Survey of change in volume per atom and distance to the site's neighbours in point defects in crystals that contain selenium

Each row gives the calculated change in volume per atom and distance to the site's neighbours for one of 14 point defects in crystals that contain selenium. The calculations used PBEsol, run in the unnamed plane-wave code.

| crystal | crystal structure | defect | change in volume (%) | mean distance to neighbours (Å) |
|---|---|---|---|---|
| Gd4TiSe4O4 | C2/m | 12.5% Cl | -0.319 | 3.1270 |
| SnSe | rock salt | 25% Bi | 1.438 | 2.9890 |
| Pb3SeS2 | C2/m | 8.33% Bi | -0.170 | 2.9042 |
| SnPb5Se2S4 | Cm | Au-doped, cell of 36 atoms | -1.548 | 2.8676 |
| In2Ag2Se3S | C2 | Cl-doped, cell of 32 atoms | 2.202 | 2.8407 |
| Mg2Cd2Te3Se | C2 | 8.33% Sb | -0.055 | 2.7860 |
| MnSe | Immm | Sb-doped, +2% biaxial strain in the (11-20) plane, cell of 36 atoms | 0.111 | 2.7512 |
| CdAg2SnSeS3 | Cm | 8.33% Cl | 1.301 | 2.7439 |
| HgSe | zinc blende | S-doped, cell of 54 atoms | -0.471 | 2.5642 |
| Cd4SeS3 | P3m1 | 25% P | -0.902 | 2.4903 |
| Zn3Hg2Se5 | R3m | Fe-doped, cell of 30 atoms | -0.241 | 2.4231 |
| Na2LiCuSe2 | P-6m2 | 5.56% Cl | 1.649 | 2.3593 |
| Cu3PSe4 | I-42m | Si-doped, cell of 32 atoms | -0.004 | 2.3085 |
| PbSe2 | I4/mcm | P-doped, cell of 24 atoms | -0.985 | 2.2759 |

No crystal in the table exceeds the change in volume per atom of Cl-doped In2Ag2Se3S, which is 2.202 %. None falls below that of Au-doped SnPb5Se2S4, which is -1.548 %. No clear relation between change in volume per atom and distance to the site's neighbours is apparent in this table.